Cobalt-doped crystals and their substitution energy and distance to the site's neighbours

For 18 cobalt-doped crystals we calculated the substitution energy and distance to the site's neighbours with MACE-MPA-0 in MACE 0.3.16, and the table collects those values.

| crystal | crystal structure | defect | substitution energy (eV) | mean distance to neighbours (Å) |
|---|---|---|---|---|
| HfFe2 | cubic Laves | Co-doped, cell of 24 atoms | -0.047 | 2.4861 |
| FeS2 | Pa-3 | Co-doped, cell of 24 atoms | 0.307 | 2.2885 |
| InSb | zinc blende | Co-doped, cell of 32 atoms | 1.372 | 2.4667 |
| CdGeP2 | I-42d | Co-doped, cell of 32 atoms | 0.271 | 2.1745 |
| Ni4Si3Ge | Pm | Co-doped, cell of 32 atoms | 1.847 | 2.4889 |
| Ni | fcc | Co-doped, cell of 27 atoms | -0.011 | 2.4818 |
| PdIrGe | P4/nmm | Co-doped, cell of 24 atoms | 1.070 | 2.4420 |
| PdPt3Si4 | Pm | Co-doped, cell of 32 atoms | 0.064 | 2.5901 |
| Cu3Pt | Cu3Au type | Co-doped, cell of 32 atoms | 1.331 | 2.5909 |
| Fe11Si5 | Pm-3m | Co-doped, cell of 32 atoms | -0.212 | 2.4227 |
| MnFe2Si | Heusler | Co-doped, cell of 32 atoms | -0.319 | 2.4230 |
| Pd2Ir | CdI2 type | Co-doped, cell of 27 atoms | 0.017 | 2.7294 |
| MnAl2Cu | P4/mmm | Co-doped, cell of 32 atoms | -0.858 | 2.6299 |
| GaNi6Si | P4/mmm | Co-doped, cell of 32 atoms | 0.394 | 2.5325 |
| Ta | bcc | Co-doped, cell of 32 atoms | -0.067 | 2.7928 |
| WSi2 | P6_222 | Co-doped, cell of 27 atoms | 0.079 | 2.5620 |
| FeNiPt2 | P4/mmm | Co-doped, cell of 32 atoms | 0.526 | 2.6885 |
| Si7Ge | Cm | Co-doped, cell of 32 atoms | 1.101 | 2.2252 |

So here the distance to the site's neighbours doesn't follow the substitution energy in any obvious way. Take the 4 crystals that contain germanium. Their mean substitution energy is 1.072 eV. For the remaining crystals it's 0.184 eV.